Calculated bulk modulus, minimum optical phonon frequency, longitudinal speed of sound and Young's modulus of crystals of space group Pmm2 that contain platinum

For each of 6 crystals of space group Pmm2 that contain platinum, the table lists the bulk modulus, minimum optical phonon frequency, longitudinal speed of sound and Young's modulus. These are computed values, obtained with SevenNet-l3i5 as implemented in SevenNet.

```
crystal	bulk modulus (GPa)	min. optical phonon at Γ (cm⁻¹)	longitudinal speed of sound (km/s)	Young's modulus (GPa)
PtIrW2	319.4	45	4.4	157.8
Fe3CoNi5Pt3	198.2	54	4.9	182.8
FeNi2Pt	182.3	57	4.8	191.3
ZnCoPdPt	138.2	61	3.9	105.2
MnCoPd3Pt3	189.6	78	4.5	198.2
MnCoNiPt	192.0	109	5.0	222.9
```

In most cases, the crystals with a higher minimum optical phonon frequency are also those with a higher Young's modulus. The tendency does not hold for ZnCoPdPt and Fe3CoNi5Pt3. With 61 cm⁻¹ against 54 cm⁻¹, ZnCoPdPt has the higher minimum optical phonon frequency, but with 105.2 GPa against 182.8 GPa, its Young's modulus is lower. No crystal in the table exceeds the minimum optical phonon frequency of MnCoNiPt, which is 109 cm⁻¹, and none falls below that of PtIrW2, which is 45 cm⁻¹.